Computed minimum optical phonon frequency, volume per atom and bulk modulus for a set of crystals of space group Cm

Here we look at 11 crystals of space group Cm. Their minimum optical phonon frequency, volume per atom and bulk modulus, as listed below, are results of calculations with MACE-MPA-0, performed in MACE.

```json
[
  {"crystal": "Zn2CdTe2Se", "min. optical phonon at Γ (cm⁻¹)": 45.15, "volume per atom (Å³)": 29.74, "bulk modulus (GPa)": 44},
  {"crystal": "GaIn4Sb4N", "min. optical phonon at Γ (cm⁻¹)": 37.87, "volume per atom (Å³)": 29.58, "bulk modulus (GPa)": 47},
  {"crystal": "Cu2HgSiTe3Se", "min. optical phonon at Γ (cm⁻¹)": 34.44, "volume per atom (Å³)": 27.66, "bulk modulus (GPa)": 47},
  {"crystal": "Ge3TeSeS", "min. optical phonon at Γ (cm⁻¹)": 37.80, "volume per atom (Å³)": 25.14, "bulk modulus (GPa)": 30},
  {"crystal": "GeSnS2", "min. optical phonon at Γ (cm⁻¹)": 73.33, "volume per atom (Å³)": 23.24, "bulk modulus (GPa)": 35},
  {"crystal": "Ga7InAs3P5", "min. optical phonon at Γ (cm⁻¹)": 55.72, "volume per atom (Å³)": 22.57, "bulk modulus (GPa)": 75},
  {"crystal": "Zn4TeS3", "min. optical phonon at Γ (cm⁻¹)": 55.79, "volume per atom (Å³)": 22.44, "bulk modulus (GPa)": 59},
  {"crystal": "CoPd2Pt", "min. optical phonon at Γ (cm⁻¹)": 91.67, "volume per atom (Å³)": 14.57, "bulk modulus (GPa)": 190},
  {"crystal": "NiCu4Ag", "min. optical phonon at Γ (cm⁻¹)": 109.09, "volume per atom (Å³)": 12.84, "bulk modulus (GPa)": 130},
  {"crystal": "Zn2CuO3", "min. optical phonon at Γ (cm⁻¹)": 66.99, "volume per atom (Å³)": 12.24, "bulk modulus (GPa)": 123},
  {"crystal": "ZrNb2CrN4", "min. optical phonon at Γ (cm⁻¹)": 105.85, "volume per atom (Å³)": 10.90, "bulk modulus (GPa)": 262}
]
```

Among these crystals, the minimum optical phonon frequency is highest for NiCu4Ag and lowest for Cu2HgSiTe3Se, with values of 109.09 cm⁻¹ and 34.44 cm⁻¹ respectively. When we compare minimum optical phonon frequency and volume per atom, we find that they tend to move in opposite directions: a higher minimum optical phonon frequency mostly goes with a smaller volume per atom.

Not every crystal fits this picture. For Zn2CdTe2Se the minimum optical phonon frequency is 45.15 cm⁻¹, which is higher than the 34.44 cm⁻¹ of Cu2HgSiTe3Se, but for Cu2HgSiTe3Se the volume per atom is 27.66 Å³, and that of Zn2CdTe2Se, 29.74 Å³, is larger. GeSnS2 and Zn4TeS3 likewise do not follow the pattern. Of the two, GeSnS2 has the higher minimum optical phonon frequency (73.33 cm⁻¹, compared with 55.79 cm⁻¹ for Zn4TeS3). Its volume per atom, however, is larger, with 23.24 Å³ for GeSnS2 and 22.44 Å³ for Zn4TeS3. Averaged over the 3 crystals that contain selenium, the minimum optical phonon frequency comes to 39.13 cm⁻¹, compared with 74.54 cm⁻¹ for the others. These results do not settle whether each crystal can be made in practice. Some of the crystals considered here exist only on paper.